The lattice parameter a and density of 15 crystals with the Heusler structure were calculated with EAM. The program was LAMMPS. The results are in the table. The mean atomic mass needs no calculation of the crystal. The formula is enough.

| crystal | mean atomic mass (u) | a (Å) | density (g/cm³) |
|---|---|---|---|
| Al2NiPt | 76.93 | 6.038 | 9.284 |
| Fe2CoNi | 57.33 | 5.680 | 8.313 |
| CoW2Mo | 130.64 | 6.221 | 14.415 |
| TaFe2W | 119.12 | 6.027 | 14.456 |
| Ta2CoW | 151.17 | 6.344 | 15.728 |
| AlCu2Au | 87.76 | 6.108 | 10.231 |
| AlCu2Pt | 87.29 | 5.895 | 11.318 |
| AlNi2W | 82.05 | 6.031 | 9.937 |
| TiNi2Pt | 90.08 | 5.948 | 11.373 |
| FePd2Pt | 115.94 | 6.029 | 14.059 |
| AlCoAg2 | 75.41 | 6.322 | 7.931 |
| TiTaMo2 | 105.18 | 6.415 | 10.585 |
| ZrAlCu2 | 61.32 | 6.247 | 6.685 |
| TaCo2Ag | 101.67 | 6.082 | 12.004 |
| CuAgPt2 | 140.39 | 6.129 | 16.198 |

Sort the crystals by density. The mean atomic mass then mostly grows as well. So a higher density tends to mean a higher mean atomic mass. The trend has exceptions. One is TiNi2Pt. Its density is 11.373 g/cm³, above the 10.585 g/cm³ of TiTaMo2. But its mean atomic mass, 90.08 u, is lower than the 105.18 u of TiTaMo2. The volume per atom of TiTaMo2 is 16.5 Å³, and that of TiNi2Pt is 13.2 Å³. Density is mean atomic mass over volume per atom. The larger volume more than makes up for the heavier atoms, so TiTaMo2 is the less dense of the two.